Calculated effective electron mass and minimum direct gap for crystals of three elements

Table lists 15 crystals of three elements with effective electron mass and minimum direct gap, calculated with LDA+U in SIESTA. Before the runs, all structures had been relaxed with r2SCAN.

| crystal | structure | electron mass (mₑ) | minimum direct gap (eV) |
|---|---|---|---|
| MgSn2O5 | Cmcm | 0.26 | 1.877 |
| BaSnO3 | I4/m | 0.35 | 1.540 |
| MgZrO3 | P4mm | 0.44 | 2.744 |
| SiGeO4 | I-4 | 1.14 | 4.964 |
| SnPbO3 | cubic perovskite | 0.22 | 1.967 |
| MgZr2O5 | Cmcm | 1.45 | 4.313 |
| Ge3SnO8 | C2/m | 0.20 | 1.024 |
| PbZrO3 | cubic perovskite | 0.27 | 2.342 |
| TiSiO4 | F-43m | 4.55 | 4.484 |
| SnSiO4 | I-4 | 0.86 | 3.576 |
| BaZrO3 | I4/m | 2.60 | 3.534 |
| MgTiO3 | P4mm | 0.54 | 3.744 |
| MgSnO3 | P4mm | 0.20 | 1.301 |
| HfSnO4 | Pnc2 | 0.43 | 2.843 |
| MnCO3 | R-3c | 1.26 | 3.802 |

Crystals with a larger minimum direct gap mostly have a larger effective electron mass as well. SiGeO4 and BaZrO3 go against the trend. Minimum direct gap: 4.964 eV and 3.534 eV. Effective electron mass: 1.14 mₑ and 2.60 mₑ, so the effective electron mass of SiGeO4 is smaller. SnPbO3 and BaSnO3 also go against the trend: SnPbO3 has the larger minimum direct gap (1.967 eV vs. 1.540 eV), but its effective electron mass is smaller (0.22 mₑ vs. 0.35 mₑ). SiGeO4 has the largest minimum direct gap in the table, 4.964 eV. Ge3SnO8 has the smallest, 1.024 eV.